The change in volume per atom and distance to the site's neighbours of point defects in crystals that contain tantalum

In the following table you will find 14 point defects in crystals that contain tantalum together with their change in volume per atom and distance to the site's neighbours. All of these numbers were calculated with MACE-MPA-0 in MACE 0.3.16.

| crystal | crystal structure | defect | change in volume (%) | mean distance to neighbours (Å) |
|---|---|---|---|---|
| TaNb3N4 | Fmm2 | 8.33% B | 1.20 | 2.2504 |
| TaSiC2 | P6_3mc | 6.25% N | -0.82 | 1.9733 |
| TaSi2 | P6_222 | In-doped, cell of 27 atoms | 1.99 | 2.9043 |
| LiTaO3 | R3c | Ti-doped, cell of 40 atoms | -0.71 | 2.0114 |
| TaRu3 | Cu3Au type | Mo-doped, cell of 32 atoms | -0.46 | 2.7311 |
| ScTaPb2O6 | Amm2 | Cu-doped, cell of 40 atoms | -0.85 | 2.1379 |
| TaNb2N3 | P2_1/m | 8.33% F | 1.72 | 2.4112 |
| TaCo2Rh | P4/mmm | 25% Ni | -1.59 | 2.6115 |
| TaNbWSi6 | P2 | Ga-doped, cell of 36 atoms | 0.54 | 2.8385 |
| TaVN2 | Cm | 16.7% C | 1.11 | 2.0881 |
| La2TaNbO8 | C2 | N-doped, cell of 24 atoms | 1.52 | 1.9351 |
| TiTa5C6 | Cmmm | 8.33% Ge | 4.76 | 2.4280 |
| TiTaSi2Ge2 | C2 | Nb-doped, cell of 36 atoms | 0.12 | 2.9068 |
| Ta2V2CrN5 | P3m1 | 20% C | 1.40 | 2.1683 |

Of all the crystals here, TiTa5C6 with 8.33% Ge has the largest change in volume per atom (4.76 %), while TaCo2Rh with 25% Ni has the smallest (-1.59 %). Knowing the change in volume per atom of a crystal in this table tells me little about its distance to the site's neighbours.